This table contains the minimum optical phonon frequency, band gap, bulk modulus and formation energy of 17 crystals of space group I-4m2 that contain selenium. All values were obtained from calculations with PBEsol in VASP.

```
crystal     min. optical phonon at Γ (cm⁻¹)  band gap (eV)  bulk modulus (GPa)  formation energy (eV/atom)
Zn2BeSe3                              64.84            1.9                  69                       −0.69
Zn3Se2S                               61.26            1.4                  69                       −0.71
Zn3Be2Se4S                            55.23            1.9                  73                       −0.73
Mg3TeSe2                              53.02            2.0                  44                       −1.07
MgZn2Te2Se                            46.00            1.4                  49                       −0.59
Mg3Te2Se                              45.92            2.1                  40                       −0.94
Mg5TeSe4                              41.42            1.8                  45                       −1.13
Cd3SeS2                               40.41            0.8                  58                       −0.59
Cd3Se2S                               39.69            0.6                  55                       −0.57
Cd2HgSeS2                             33.22            0.3                  58                       −0.45
In2AgAsSe2                            30.63            0.0                  54                       −0.30
Cd5TeSe4                              30.31            0.4                  50                       −0.52
Zn2HgSe2S                             29.38            0.4                  64                       −0.53
Be2Cd3Se4S                            23.88            1.0                  63                       −0.61
ZnHg2Se3                              19.93            0.0                  55                       −0.34
MgHg4Se5                              19.14            0.0                  50                       −0.40
Hg5Se2S3                              14.56            0.0                  58                       −0.18
```

A tendency can be observed for the band gap to be smaller in crystals whose formation energy is higher, though not without exceptions. The tendency does not hold for Mg3Te2Se and Mg5TeSe4. The formation energy is −0.94 eV/atom for Mg3Te2Se and −1.13 eV/atom for Mg5TeSe4, but the band gap of Mg3Te2Se, 2.1 eV, is larger than the 1.8 eV of Mg5TeSe4.